Using VASP 6.6.1 and PBEsol, we calculated the maximum gap near the Fermi level and distance to the site's neighbours of 13 point defects in crystals that contain gold, and the table that follows lists them for each crystal.

```
crystal     crystal structure                      defect  max. gap near the Fermi level (eV)  mean distance to neighbours (Å)
SrAu2O4                I4_1/a  Ba-doped, cell of 28 atoms                               1.469                             2.71
AlAuC2N4                 C2/m                     16.7% B                               2.188                             1.34
Cs2AgAuCl6             I4/mmm  Br-doped, cell of 30 atoms                               1.292                             2.47
Rb2KAu3Sb2               R-3m  Sr-doped, cell of 32 atoms                               0.390                             3.98
YAuO2                P6_3/mmc  Al-doped, cell of 32 atoms                               1.773                             1.99
LiLa4AuO8                Cmmm  Ba-doped, cell of 28 atoms                               1.663                             2.56
AuPO4                    C2/c                    12.5% Se                               1.890                             2.19
NaAuO2                   Cmcm  Li-doped, cell of 32 atoms                               0.983                             2.40
RbAu3Se2                P-3m1                      25% Sb                               0.410                             2.62
K3Au3Sb2                 R-3m  Ba-doped, cell of 32 atoms                               0.861                             3.64
LaAuO2               P6_3/mmc  Hg-doped, cell of 32 atoms                               1.682                             2.42
Y2AgAuO4                P-6m2  Sn-doped, cell of 32 atoms                               0.804                             2.21
Hf2CoAuSn2                R3m  Ni-doped, cell of 24 atoms                               0.658                             2.64
```

Of all the crystals here, AlAuC2N4 with 16.7% B has the largest maximum gap near the Fermi level (2.188 eV), while Sr-doped Rb2KAu3Sb2 has the smallest (0.390 eV). If you plot the distance to the site's neighbours against the maximum gap near the Fermi level, most points follow a falling trend, so a larger maximum gap near the Fermi level usually means a smaller distance to the site's neighbours. Contrary to this tendency, Ba-doped SrAu2O4 has a larger maximum gap near the Fermi level than Sn-doped Y2AgAuO4 (1.469 eV against 0.804 eV), while its distance to the site's neighbours is larger (2.71 Å against 2.21 Å).